Data on band gaps for crystals that contain sulfur

Using VASP at the PBE0 level, we calculated the band gaps of 17 crystals that contain sulfur. The table summarizes the results. Prior relaxation of the structures used PBE. The column of mean atomic mass is derived from the formula alone.

```
crystal              band gap (eV)  mean atomic mass (u)
Hg4TeSe2S (P3m1)              0.68                   140
TaPb2BiS6 (C2/m)              1.73                   100
TaCuAg2Te2S2 (Cmm2)           2.91                    97
InTl2SbS4 (P-42c)             2.40                    97
Cd2TeS (P-4m2)                1.94                    96
ZnPb2S3 (P-3m1)               1.19                    96
TaCu2AgTe2S2 (P2)             2.82                    92
Cd2SeS (Cm)                   2.37                    84
ScTaPb2S6 (C2/m)              2.03                    83
Cd4HgS5 (I-4m2)               2.18                    81
Zn5CdS6 (P31m)                3.75                    53
LiGaSeS (P3m1)                2.38                    47
K3SbS4 (Cmc2_1)               4.04                    46
Al5AuS8 (F-43m)               2.75                    42
BaLiB3S6 (Cc)                 4.61                    34
BaSrLi2B6S12 (P1)             4.63                    31
SrLiB3S6 (Cc)                 4.70                    29
```

Crystals with a larger band gap tend to have a lower mean atomic mass. TaCuAg2Te2S2 departs from this trend: its band gap of 2.91 eV exceeds the 2.18 eV of Cd4HgS5, yet its mean atomic mass of 97 u is higher than the 81 u of Cd4HgS5. A further exception is InTl2SbS4: its band gap is larger than that of ScTaPb2S6 (2.40 eV against 2.03 eV), yet its mean atomic mass is higher (97 u against 83 u). A mean band gap of 4.65 eV is found for the 3 crystals that contain boron, against 2.37 eV for all others. The band gap of InTl2SbS4, 2.40 eV, is close to that of LiGaSeS, 2.38 eV. Their mean atomic masses, 97 u and 47 u, are not.